### Calculated electron affinity and minimum direct gap for films that contain indium

The table below holds calculated values of electron affinity and minimum direct gap for 6 films that contain indium. All of them come from r2SCAN+rVV10 runs in VASP 6.6.1. We take the crystal structures from an earlier relaxation with LDA.

```
crystal       crystal structure                    film  electron affinity (eV)  minimum direct gap (eV)
InBP2(11-20)                R3m                   7.2 Å                     4.4                    0.914
In2SbP(110)                   –   9 Å, P at the surface                     4.3                    0.790
InAs(110)           zinc blende                  10.7 Å                     4.1                    1.028
In2SbAs(110)                  –  9 Å, As at the surface                     4.0                    0.932
InSb(110)                     –  9 Å, Sb at the surface                     3.8                    1.194
InTlSe2(101)             I4/mcm                   7.6 Å                     3.5                    1.765
```

InTlSe2(101) has the largest minimum direct gap in the table, 1.765 eV, and In2SbP(110) the smallest, 0.790 eV. Crystals with a larger electron affinity mostly have a smaller minimum direct gap. InBP2(11-20) and In2SbP(110) go against this tendency: InBP2(11-20) has the larger electron affinity (4.4 eV against 4.3 eV), yet its minimum direct gap is larger (0.914 eV against 0.790 eV).